Mean nearest-neighbour distance and surface energy for films that contain sodium

The table lists 9 films that contain sodium with their mean nearest-neighbour distance and surface energy, calculated with SevenNet-0 in SevenNet.

```
crystal         crystal structure    film  mean nearest-neighbour distance (Å)  surface energy (J/m²)
Na4IrO4(001)                 I4/m   7.1 Å                                 2.10                  0.369
Na2Ag2TeO(100)               Cmm2  12.2 Å                                 2.26                  0.136
NaCrSe2(11-20)               R-3m   3.7 Å                                 2.56                  0.324
NaLuO2(001)              I4_1/amd   7.5 Å                                 2.20                  0.805
KNaSe(110)           half-Heusler   5.2 Å                                 2.97                  0.181
Na2MnCl4(010)                Pbam   6.0 Å                                 2.56                  0.251
Na3Ag2F5(010)                Immm   9.7 Å                                 2.36                  0.240
NaTiO2(11-20)                R-3m   9.0 Å                                 2.07                  0.739
Na2ZnSnO4(010)               C2/m   4.7 Å                                 2.06                  1.171
```

The mean nearest-neighbour distance of KNaSe(110), 2.97 Å, is the largest mean nearest-neighbour distance in the table. At the other end stands Na2ZnSnO4(010) with 2.06 Å. A larger mean nearest-neighbour distance tends to go with a lower surface energy, though not in every case.

NaCrSe2(11-20) and Na2Ag2TeO(100) run against this. NaCrSe2(11-20) has the larger mean nearest-neighbour distance (2.56 Å against 2.26 Å), but its surface energy, 0.324 J/m², is higher than the 0.136 J/m² of Na2Ag2TeO(100). NaTiO2(11-20) and Na2ZnSnO4(010) have nearly the same mean nearest-neighbour distance (2.07 Å and 2.06 Å) but clearly different surface energies (0.739 J/m² and 1.171 J/m²).